Crystals that contain hafnium, with calculated density of states near the Fermi level, formation energy and volume per atom

The table lists 15 crystals that contain hafnium with their density of states near the Fermi level, formation energy and volume per atom. All values were calculated with PBE in GPAW 26.7.0.

| crystal | structure | DOS within 0.2 eV of the Fermi level (states/eV per atom) | formation energy (eV/atom) | volume per atom (Å³) |
|---|---|---|---|---|
| HfCrGa4 | Pmmm | 0.402 | -0.06 | 16.949 |
| HfNi2W | Pmmm | 1.040 | -0.07 | 14.562 |
| ZrHfTa2Si4 | Pmm2 | 0.455 | -0.33 | 17.096 |
| HfNiSiGe | Pm | 0.520 | -0.35 | 15.882 |
| HfNbSi2Ge2 | C2 | 0.286 | -0.44 | 16.299 |
| Hf6AlBSb | P-6 | 0.457 | -0.44 | 19.509 |
| HfTi3Si2Ge2 | Pmm2 | 0.524 | -0.45 | 16.306 |
| YHfRu2 | P4/mmm | 0.421 | -0.54 | 18.342 |
| HfTaNb2C4 | P-6m2 | 0.312 | -0.54 | 13.568 |
| HfPtSi2 | Pmc2_1 | 0.490 | -0.54 | 16.677 |
| Hf3Ge2 | P4/mbm | 0.695 | -0.69 | 19.050 |
| Hf3Co3Si2Ge | P-62m | 0.632 | -0.73 | 14.818 |
| HfRhGe | P-62m | 0.684 | -0.86 | 16.683 |
| ZrHfSnS6 | P3m1 | 0.387 | -0.88 | 21.812 |
| HfTi2N3 | P-3m1 | 0.368 | -1.67 | 10.383 |

The highest density of states near the Fermi level in the table belongs to HfNi2W, at 1.040 states/eV per atom. The lowest belongs to HfNbSi2Ge2, at 0.286 states/eV per atom. No clear link between the density of states near the Fermi level and the formation energy appears in these data.